## Band gap, minimum optical phonon frequency and volume per atom calculated for crystals of three elements

The following table gives the band gap, minimum optical phonon frequency and volume per atom of 10 crystals of three elements, as calculated in the unnamed plane-wave code with RPBE.

```json
[
  {"crystal": "GaAlAs2 (P3m1)", "band gap (eV)": 0.6, "min. optical phonon at Γ (cm⁻¹)": 65.1, "volume per atom (Å³)": 24.23},
  {"crystal": "GaAlP2 (P3m1)", "band gap (eV)": 1.5, "min. optical phonon at Γ (cm⁻¹)": 93.6, "volume per atom (Å³)": 21.37},
  {"crystal": "CrCo2Si (Heusler)", "band gap (eV)": 0.0, "min. optical phonon at Γ (cm⁻¹)": 233.4, "volume per atom (Å³)": 11.43},
  {"crystal": "VCo2Si (Heusler)", "band gap (eV)": 0.0, "min. optical phonon at Γ (cm⁻¹)": 230.3, "volume per atom (Å³)": 11.66},
  {"crystal": "TiAlIr2 (P4/mmm)", "band gap (eV)": 0.0, "min. optical phonon at Γ (cm⁻¹)": 88.4, "volume per atom (Å³)": 14.78},
  {"crystal": "Cd4SeS3 (P3m1)", "band gap (eV)": 0.8, "min. optical phonon at Γ (cm⁻¹)": 31.6, "volume per atom (Å³)": 28.05},
  {"crystal": "TiAlRh2 (P4/mmm)", "band gap (eV)": 0.0, "min. optical phonon at Γ (cm⁻¹)": 102.9, "volume per atom (Å³)": 14.59},
  {"crystal": "TiAlCu2 (P4/mmm)", "band gap (eV)": 0.0, "min. optical phonon at Γ (cm⁻¹)": 118.2, "volume per atom (Å³)": 14.45},
  {"crystal": "FeCo2Si (Heusler)", "band gap (eV)": 0.0, "min. optical phonon at Γ (cm⁻¹)": 233.6, "volume per atom (Å³)": 11.41},
  {"crystal": "LiAlO2 (R-3m)", "band gap (eV)": 6.0, "min. optical phonon at Γ (cm⁻¹)": 218.7, "volume per atom (Å³)": 8.52}
]
```

In most cases, a higher minimum optical phonon frequency goes together with a smaller volume per atom. One exception: CrCo2Si has a higher minimum optical phonon frequency than LiAlO2 (233.4 cm⁻¹ against 218.7 cm⁻¹), while the volume per atom of CrCo2Si is larger (11.43 Å³ against 8.52 Å³). Averaged over the 3 crystals that contain silicon, the minimum optical phonon frequency is 232.4 cm⁻¹, compared with 102.6 cm⁻¹ for the rest. With RPBE, calculated band gaps tend to come out smaller than the measured values.